Computed values for crystals of space group I-42m: band gap and formation energy

I calculated the band gap and formation energy of 18 crystals of space group I-42m with PBEsol, using GPAW, and put the results in the table below. The mean atomic mass in the table is taken from the formula and is not a calculation result.

| crystal | mean atomic mass (u) | band gap (eV) | formation energy (eV/atom) |
|---|---|---|---|
| Si5GeC2 | 29.6 | 0.00 | 0.271 |
| KLaTi2O6 | 37.0 | 1.98 | -3.094 |
| Zr3GeO8 | 39.5 | 4.03 | -3.104 |
| Mg2AlCuSe4 | 56.9 | 1.37 | -0.892 |
| ScCd2CuS4 | 57.7 | 1.38 | -0.894 |
| KYHf2O6 | 58.1 | 4.07 | -3.255 |
| GaCd2CuS4 | 60.8 | 0.59 | -0.608 |
| CsLuSn2O6 | 64.1 | 0.85 | -1.974 |
| Zn4TeSeS2 | 66.5 | 1.24 | -0.645 |
| Cu2HgSnS4 | 71.8 | 0.00 | -0.350 |
| MnCu2SnSe4 | 77.1 | 0.00 | -0.262 |
| Zr3TiSe8 | 79.4 | 0.20 | -1.050 |
| HfTi3Se8 | 79.5 | 0.00 | -0.869 |
| AlIn3Se4 | 85.9 | 0.00 | -0.520 |
| In4As3P | 89.4 | 0.00 | -0.207 |
| Zn2InAgTe4 | 108.0 | 0.58 | -0.306 |
| AlAgHg2Te4 | 130.8 | 0.19 | -0.231 |
| Tl2FeGeTe4 | 131.0 | 0.00 | -0.057 |

- Crystals with a larger band gap mostly have a lower formation energy, though not in every case.
- I'd point to Zn2InAgTe4 and HfTi3Se8 as one exception. The band gap is 0.58 eV for Zn2InAgTe4 and 0.00 eV for HfTi3Se8, while the formation energy is -0.306 eV/atom for Zn2InAgTe4 and -0.869 eV/atom for HfTi3Se8, so the formation energy of Zn2InAgTe4 is higher despite its larger band gap.
- I get a mean formation energy of -2.857 eV/atom for the 4 crystals that contain oxygen and -0.473 eV/atom for all others.